# Aluminium-doped crystals that contain germanium and their calculated distance to the site's neighbours and maximum gap near the Fermi level

The following table summarises the distance to the site's neighbours and maximum gap near the Fermi level of 8 aluminium-doped crystals that contain germanium, each calculated with PBE as implemented in CP2K.

```json
[
  {"crystal": "SiGe", "crystal structure": "wurtzite", "defect": "Al-doped, cell of 36 atoms", "mean distance to neighbours (Å)": 2.47, "max. gap near the Fermi level (eV)": 0.3},
  {"crystal": "Si3Ge", "crystal structure": "Pm", "defect": "Al-doped, cell of 24 atoms", "mean distance to neighbours (Å)": 2.44, "max. gap near the Fermi level (eV)": 0.4},
  {"crystal": "Si2Ge", "crystal structure": "P3m1", "defect": "Al-doped, cell of 24 atoms", "mean distance to neighbours (Å)": 2.44, "max. gap near the Fermi level (eV)": 0.4},
  {"crystal": "Si7Ge", "crystal structure": "P-43m", "defect": "Al-doped, cell of 64 atoms", "mean distance to neighbours (Å)": 2.43, "max. gap near the Fermi level (eV)": 0.4},
  {"crystal": "GeAsSe", "crystal structure": "–", "defect": "Al-doped, sheet, cell of 24 atoms", "mean distance to neighbours (Å)": 2.47, "max. gap near the Fermi level (eV)": 1.7},
  {"crystal": "Ge3N4", "crystal structure": "P6_3/m", "defect": "Al-doped, cell of 28 atoms", "mean distance to neighbours (Å)": 1.86, "max. gap near the Fermi level (eV)": 1.9},
  {"crystal": "SiGeO4", "crystal structure": "Cmmm", "defect": "Al-doped, +1% biaxial strain in the (001) plane, cell of 24 atoms", "mean distance to neighbours (Å)": 1.89, "max. gap near the Fermi level (eV)": 2.5},
  {"crystal": "Si3GeO8", "crystal structure": "P2/m", "defect": "Al-doped, cell of 48 atoms", "mean distance to neighbours (Å)": 1.89, "max. gap near the Fermi level (eV)": 3.3}
]
```

In most cases, a larger maximum gap near the Fermi level goes together with a smaller distance to the site's neighbours. A comparison of Al-doped GeAsSe with Al-doped Si3Ge runs against this tendency: Al-doped GeAsSe has a larger maximum gap near the Fermi level (1.7 eV against 0.4 eV), and yet its distance to the site's neighbours, 2.47 Å, is larger than the 2.44 Å of Al-doped Si3Ge.